The following table gives the densities of states near the Fermi level for 13 crystals that contain phosphorus. These values come from LDA calculations carried out in CP2K. Prior to these calculations, the structures were relaxed with PBE. The mean atomic mass follows from the formula alone and does not depend on the calculations.

```
crystal     structure  mean atomic mass (u)  DOS within 0.2 eV of the Fermi level (states/eV per atom)
Sc5PN4           I4/m                 31.18                                                       0.07
CuSiP2          I-42d                 38.39                                                       0.55
Cr2SiP          P-6m2                 40.76                                                       0.55
MnP              Pnma                 42.96                                                       0.51
Cr2AsP          P-6m2                 52.47                                                       0.67
Mn3Ni3AsP2        P-6                 53.08                                                       0.76
LaNi2P2        I4/mmm                 63.65                                                       0.38
LaY4P5           R-3m                 64.94                                                       0.12
Mn3Ni3BiP2        P-6                 67.98                                                       0.76
Zr2NiP         P2_1/m                 68.03                                                       0.75
Ni2PI              Cm                 68.81                                                       0.67
Cr2BiP          P-6m2                 85.99                                                       0.51
Cu2PbAsP         P4mm                 88.04                                                       0.36
```

Crystals that contain nickel, 5 in number, have a mean density of states near the Fermi level of 0.66 states/eV per atom, whereas the others have one of 0.42 states/eV per atom. Ordering the crystals by mean atomic mass does not produce a recognizable trend in the density of states near the Fermi level.